**Calculated bulk modulus and density of crystals that contain tantalum**

The following table contains calculated values of the bulk modulus and density for 15 crystals that contain tantalum. The calculations were performed in UPET with PET-OMat-S. It should be kept in mind that the mean atomic mass follows from the composition and was not calculated.

\begin{tabular}{lrrrr}
\hline
crystal & structure & bulk modulus (GPa) & mean atomic mass (u) & density (g/cm³) \\
\hline
TaW5 & Cmmm & 276 & 183 & 18.50 \\
TaNbW2 & P4/mmm & 231 & 160 & 15.57 \\
TaFe & CsCl type & 207 & 118 & 13.68 \\
TaAlCoPt & P4mm & 205 & 115 & 13.59 \\
Ta3NbC2 & P3m1 & 226 & 110 & 13.01 \\
Ta4P3C & Pm-3m & 188 & 104 & 11.44 \\
HfTaVC3 & P3m1 & 267 & 74 & 11.34 \\
Ti2TaRu3 & P4/mmm & 218 & 97 & 10.66 \\
Ta3Nb3P2N4 & P1 & 246 & 78 & 10.12 \\
Ta3V2CrC6 & P-6 & 267 & 64 & 9.77 \\
TaNb2Si6 & C222 & 175 & 59 & 6.69 \\
NaTaO3 & cubic perovskite & 193 & 50 & 6.64 \\
TaVTeSe7 & P1 & 45 & 91 & 6.59 \\
Li2TaCo3O8 & R-3m & 130 & 36 & 5.99 \\
NaTaH3O & P-1 & 41 & 37 & 5.27 \\
\hline
\end{tabular}

Of the crystals in the table, TaW5 has the highest bulk modulus, at 276 GPa, and NaTaH3O has the lowest, at 41 GPa. A tendency is apparent: where the density is higher, the bulk modulus is usually higher as well.

One exception is TaAlCoPt, compared with Ta3V2CrC6. Although the density of TaAlCoPt is higher (13.59 g/cm³ against 9.77 g/cm³), its bulk modulus (205 GPa) is lower than that of Ta3V2CrC6 (267 GPa). The 3 crystals that contain oxygen have a mean bulk modulus of 121 GPa, compared with 213 GPa for the remaining crystals. A close match in density does not imply a close match in bulk modulus. The density of TaNb2Si6 is 6.69 g/cm³ and that of TaVTeSe7 is 6.59 g/cm³, while the corresponding bulk moduli are 175 GPa and 45 GPa.